This table holds 8 crystals of space group I4mm that contain bromine. The formation energy and lattice parameter a shown for each were calculated with LDA in the unnamed plane-wave code. These results do not show that every crystal here can be made, and a few exist only on paper.

```
crystal      formation energy (eV/atom)  a (Å)
Cs2ZrI5Br                         −1.69   7.94
Rb2TeBrCl5                        −1.46   7.05
Cs2TiBrCl5                        −2.05   7.08
Rb2TeBr5Cl                        −1.36   7.35
Cs2GeI5Br                         −1.21   7.69
Cs2SnI5Br                         −1.32   7.93
Cs2TiI5Br                         −1.56   7.78
Cs2TiIBrCl4                       −1.95   7.39
```

- The largest lattice parameter a in the table belongs to Cs2ZrI5Br (7.94 Å), the smallest to Rb2TeBrCl5 (7.05 Å).
- In this table, formation energy and lattice parameter a are not related in any clear way.
- If I take only the 4 crystals that contain chlorine, the mean lattice parameter a is 7.22 Å. Without them it is 7.83 Å.